### Calculated distance to the site's neighbours and change in volume per atom of point defects in crystals that contain bromine

We calculated the distance to the site's neighbours and change in volume per atom of 9 point defects in crystals that contain bromine using r2SCAN+rVV10 as implemented in VASP 6.6.1, and the results are collected in the following table.

| crystal | crystal structure | defect | mean distance to neighbours (Å) | change in volume (%) |
|---|---|---|---|---|
| BaBrF | P4/nmm | 25% Te | 3.562 | 4.03 |
| RuBr3 | P6_3/mcm | I-doped, cell of 24 atoms | 2.633 | 1.60 |
| PdBr2 | C2/c | 6.25% Te | 2.518 | -0.55 |
| Al2Se2BrCl | Pmm2 | 25% Sb, −1.2% biaxial strain in the (001) plane | 2.680 | 3.16 |
| MnBr2 | R-3m | Ag-doped, cell of 36 atoms | 2.799 | -0.42 |
| IrRuBr6 | P-31m | S-doped, cell of 24 atoms | 2.184 | 0.23 |
| InBr | Cmcm | S-doped, cell of 24 atoms | 2.832 | -5.12 |
| TiBrO | Pmmn | 12.5% Te | 2.627 | 3.30 |
| NbMnBr6 | P-31m | 16.7% S | 2.389 | -1.31 |

The distance to the site's neighbours is largest for BaBrF with 25% Te (3.562 Å) and smallest for S-doped IrRuBr6 (2.184 Å). Comparing the distance to the site's neighbours with the change in volume per atom, we find no clear trend in this table.